Values of band gap and electron affinity in a set of films with (10-10) faces

For 14 films with (10-10) faces, the band gap and electron affinity were calculated with PBE using VASP, and the results are collected below.

| crystal | crystal structure | film | band gap (eV) | electron affinity (eV) |
|---|---|---|---|---|
| BN(10-10) | wurtzite | 8.9 Å | 3.7 | 2.59 |
| SiC(10-10) | P6_3mc | 8.1 Å, H-capped | 2.8 | 2.27 |
| Zn4SeS3(10-10) | – | 13 Å, Se at the surface | 1.7 | 3.82 |
| Al6As5P(10-10) | P31m | 12.0 Å | 1.6 | 3.85 |
| Si(10-10) | R-3 | 6.1 Å, H-capped | 1.5 | 3.58 |
| CdS(10-10) | wurtzite | 10.9 Å | 1.5 | 4.50 |
| MgTe(10-10) | NiAs type | 18.3 Å | 1.1 | 4.51 |
| Pb6SeS5(10-10) | P-3m1 | 3.7 Å | 1.0 | 3.57 |
| ZnO(10-10) | wurtzite | 11.4 Å | 0.9 | 4.91 |
| SiGe(10-10) | wurtzite | 10.3 Å, H-capped | 0.9 | 3.58 |
| SiSn(10-10) | wurtzite | 11.1 Å, H-capped | 0.8 | 3.66 |
| ScGaN2(10-10) | R-3m | 3.6 Å | 0.6 | 3.60 |
| InSb(10-10) | wurtzite | 16.1 Å | 0.3 | 4.24 |
| YAl2N3(10-10) | P-3m1 | 13.4 Å | 0.3 | 1.94 |

The table shows no clear relation between band gap and electron affinity.